## Calculated density, mean nearest-neighbour distance and density of states near the Fermi level of crystals of space group P6_3/mmc

Consider the following 7 crystals of space group P6_3/mmc. Their density, mean nearest-neighbour distance and density of states near the Fermi level were calculated using VASP 6.6.1 at the PBE level, and the results are given in the table.

<table>
<tr><th>crystal</th><th>density (g/cm³)</th><th>mean nearest-neighbour distance (Å)</th><th>DOS within 0.2 eV of the Fermi level (states/eV per atom)</th></tr>
<tr><td>LaTiGe3</td><td>6.51</td><td>2.719</td><td>0.3</td></tr>
<tr><td>La2Al2I</td><td>5.13</td><td>3.000</td><td>0.4</td></tr>
<tr><td>ZnPb3</td><td>9.97</td><td>3.367</td><td>0.5</td></tr>
<tr><td>TiZnSn</td><td>7.02</td><td>2.766</td><td>0.8</td></tr>
<tr><td>Co2Si</td><td>7.57</td><td>2.312</td><td>0.9</td></tr>
<tr><td>Ir2N</td><td>18.21</td><td>2.180</td><td>1.0</td></tr>
<tr><td>PrAuSn</td><td>9.70</td><td>2.962</td><td>1.9</td></tr>
</table>

As a general tendency, where the density is higher, the density of states near the Fermi level is higher too. Compare ZnPb3 with Co2Si: ZnPb3 has the higher density, 9.97 g/cm³ as against 7.57 g/cm³, and yet its density of states near the Fermi level (0.5 states/eV per atom) is lower than that of Co2Si (0.9 states/eV per atom). The highest density of states near the Fermi level in the table belongs to PrAuSn, at 1.9 states/eV per atom, and the lowest to LaTiGe3, at 0.3 states/eV per atom.

As a rule, volumes from PBE come out a little larger than measured ones, which makes the densities slightly too low.